# Computed density of states near the Fermi level and Fermi velocity for selected crystals that contain phosphorus

Using SIESTA with LDA, the density of states near the Fermi level and Fermi velocity were calculated for each of 9 crystals that contain phosphorus, and the table records the results. We took the crystal structures as previously relaxed with rev-vdW-DF2.

```
crystal,DOS within 0.2 eV of the Fermi level (states/eV per atom),mean Fermi velocity (×10⁵ m/s)
Fe2PBr (P3m1),1.1,0.861
Cr2PI (P3m1),0.8,1.342
Mn2PI (P3m1),1.2,1.423
InFePBr (P4mm),0.8,2.419
Fe2PBr (P4mm),0.7,2.522
SiPI (P3m1),0.3,3.501
HgSnPN (P-6m2),0.7,3.672
AlInPBr (P4mm),0.4,4.547
AlCuPBr (R3m),0.4,5.088
```

When the crystals were compared by density of states near the Fermi level and by Fermi velocity, a higher density of states near the Fermi level was mostly matched by a lower Fermi velocity. Comparing AlInPBr with SiPI gave a counterexample. The density of states near the Fermi level of AlInPBr, 0.4 states/eV per atom, was higher than that of SiPI, 0.3 states/eV per atom, whereas its Fermi velocity, 4.547 ×10⁵ m/s, was higher than the 3.501 ×10⁵ m/s found for SiPI. Reading down the column, we found the highest density of states near the Fermi level for Mn2PI (1.2 states/eV per atom) and the lowest density of states near the Fermi level for SiPI (0.3 states/eV per atom). It should be kept in mind that calculations like these do not show whether all of these crystals can be made. Some exist only on paper.